### Results for crystals that contain tungsten: longitudinal speed of sound, density of states near the Fermi level and minimum optical phonon frequency

The table below lists the longitudinal speed of sound, density of states near the Fermi level and minimum optical phonon frequency of 7 crystals that contain tungsten, all calculated with PBEsol in the unnamed code.

```
crystal  structure  longitudinal speed of sound (km/s)  DOS within 0.2 eV of the Fermi level (states/eV per atom)  min. optical phonon at Γ (cm⁻¹)
Nb2WCN2       Amm2                                7.96                                                       0.13                            223.5
Al4CuW      I4/mmm                                6.16                                                       0.15                             49.5
ScWO4         Cmmm                                6.86                                                       0.34                            115.1
LaWO4         Cmmm                                5.65                                                       0.38                            -68.1
WSiC2          R3m                                6.74                                                       0.40                            133.3
LuWO4         Cmmm                                5.67                                                       0.47                             52.4
Ti3WSi4       Pmm2                                6.29                                                       0.50                            120.4
```

As a rule of thumb for this set, the higher the longitudinal speed of sound, the higher the minimum optical phonon frequency, with some exceptions. An example that goes the other way: the longitudinal speed of sound of Al4CuW (6.16 km/s) is higher than that of LuWO4 (5.67 km/s), and still Al4CuW has a lower minimum optical phonon frequency, 49.5 cm⁻¹ compared with 52.4 cm⁻¹. Grouping the rows helps here: the crystals that contain oxygen, 3 in all, have a mean longitudinal speed of sound of 6.06 km/s, and the others have a mean of 6.79 km/s. Although LaWO4 and LuWO4 match closely in longitudinal speed of sound, at 5.65 km/s and 5.67 km/s, they differ clearly in minimum optical phonon frequency, at -68.1 cm⁻¹ and 52.4 cm⁻¹. Negative values in this phonon table are how the workflow reports imaginary frequencies. If one appears, the structure is not stable in the form given here.